### Calculated volume per atom, net spin moment per atom and band gap on the k-point mesh of crystals that contain oxygen

For 8 crystals that contain oxygen, we worked out the volume per atom, net spin moment per atom and band gap on the k-point mesh. The method was PBE+U, and the program was VASP 6.6.1. The table shows the values. Gaps under 0.1 eV are given as zero. We did not calculate the mean atomic mass. It comes directly from the formula of each crystal. Some of these crystals exist only on paper. The calculations do not show whether all of them can be made.

\begin{tabular}{lrrrrr}
\hline
crystal & structure & volume per atom (Å³) & mean atomic mass (u) & net moment per atom (μB) & gap on the k-point mesh (eV) \\
\hline
CdCo2O3 & P2\_1/m & 15.27 & 46.4 & 0.00 & 0.52 \\
Ba3Cr2SnO9 & P6\_3mc & 13.82 & 51.9 & 0.27 & 0.79 \\
NaScMnO4 & Imma & 12.20 & 26.7 & 0.43 & 1.24 \\
CoSeO3F & P2\_1/c & 12.99 & 34.1 & 0.00 & 1.30 \\
TaFeAgO4 & P4\_322 & 13.16 & 58.4 & 0.00 & 1.89 \\
Ba3MnPtO6 & R-3c & 16.01 & 68.9 & 0.46 & 2.10 \\
BaNa2V4O12 & P4/mmm & 19.79 & 30.5 & 0.00 & 2.80 \\
Sr3NiSi2O8 & C2/c & 13.12 & 36.1 & 0.14 & 4.20 \\
\hline
\end{tabular}

For these crystals, the mean atomic mass does not follow the net spin moment per atom in any clear way.